Take 14 crystals that contain nitrogen. Their band gap, volume per atom and formation energy, as listed below, were obtained from r2SCAN+rVV10 calculations in the unnamed code. The mean atomic mass is the exception among the columns. It follows from the formula alone.

```
crystal,structure,band gap (eV),mean atomic mass (u),volume per atom (Å³),formation energy (eV/atom)
YSc2N3,P-3m1,0.322,36.81,12.37,-2.1471
HfNbMo2N4,P3m1,0.000,64.92,10.50,-0.9445
In2Sb3As4N3,P3m1,0.000,78.05,20.77,0.4158
H5C5N3O,P-1,2.487,8.79,9.17,-0.1917
GaInN2,P3m1,0.657,53.14,13.35,-0.3484
Sc3GaN4,Pmmm,0.872,32.58,10.87,-1.7242
In2B3As2N3,R3m,0.000,45.39,12.88,0.0862
Al4Ga2Sb3N3,P3m1,0.000,54.56,17.52,-0.4019
Ga2IN,P-6m2,0.000,70.09,21.41,-0.0229
Al2BrN,P-6m2,0.000,36.97,19.79,-0.6159
ZnSiN2,P-6m2,0.000,30.37,11.41,0.2914
AlGaSbN,P3m1,0.000,58.12,18.82,0.0086
CuPN2,I-42d,2.100,30.63,9.50,-0.3273
InBPN,Amm2,0.000,42.65,16.95,0.5460
```

The mean atomic mass and the volume per atom tend to move together. A higher mean atomic mass usually comes with a larger volume per atom. There can be exceptions. Not every pair follows this. For HfNbMo2N4, the mean atomic mass is 64.92 u, above the 36.97 u of Al2BrN. But the volume per atom of HfNbMo2N4 is 10.50 Å³, which is smaller than the 19.79 Å³ of Al2BrN.